Calculated mean nearest-neighbour distance and band gap of crystals of space group I4mm that contain oxygen

This brief covers 6 crystals of space group I4mm that contain oxygen. Their mean nearest-neighbour distance and band gap, as listed in the table, were calculated with r2SCAN in VASP.

| crystal | mean nearest-neighbour distance (Å) | band gap (eV) |
|---|---|---|
| HfGeN2O | 1.8906 | 0.442 |
| HfZn3SnO7 | 1.9826 | 0.000 |
| Ca3HfTiO7 | 2.0713 | 2.178 |
| BaAl2Pb3Bi2O12 | 2.1214 | 0.000 |
| Sr3HfTiO7 | 2.1331 | 2.294 |
| Ba3HfTiO7 | 2.2030 | 2.295 |

The mean nearest-neighbour distance ranges from 1.8906 Å for HfGeN2O to 2.2030 Å for Ba3HfTiO7. Crystals with a larger mean nearest-neighbour distance tend to have a larger band gap as well. BaAl2Pb3Bi2O12 and HfGeN2O run against this tendency. The mean nearest-neighbour distance of BaAl2Pb3Bi2O12 is larger (2.1214 Å against 1.8906 Å), yet its band gap is smaller (0.000 eV against 0.442 eV). Along Ca3HfTiO7 2.0713 Å, Sr3HfTiO7 2.1331 Å, Ba3HfTiO7 2.2030 Å, the mean nearest-neighbour distance rises consistently as the varying element descends its group.